## Calculated lattice parameter a, elastic constant C13, minimum direct gap and Debye temperature across crystals of space group P3m1

We calculated the lattice parameter a, elastic constant C13, minimum direct gap and Debye temperature of 7 crystals of space group P3m1. The method was PBEsol+D3(BJ), and the program was SIESTA 5.4.2. The results fill the table below.

```
crystal    a (Å)  C13 (GPa)  minimum direct gap (eV)  elastic Debye temperature (K)
InAlN2    3.2967      97.98                    1.045                         519.94
AlInP2    3.9840      43.07                    1.724                         367.72
AlIn5P6   4.0841      41.47                    1.076                         310.65
Cd2HgTe3  4.5195      37.52                    0.414                         142.63
Ga3As2P   3.9409      37.07                    0.971                         360.20
AlInAs2   4.1300      36.95                    0.715                         289.74
Ga2AsP    3.8968      34.83                    0.977                         371.56
```

InAlN2 has the highest Debye temperature in the table, at 519.94 K. Cd2HgTe3 has the lowest, at 142.63 K. In most cases, the crystal with the larger lattice parameter a has the lower Debye temperature. The tendency does not hold for AlInP2 and Ga3As2P. With 3.9840 Å against 3.9409 Å, AlInP2 has the larger lattice parameter a, but with 367.72 K against 360.20 K, its Debye temperature is higher.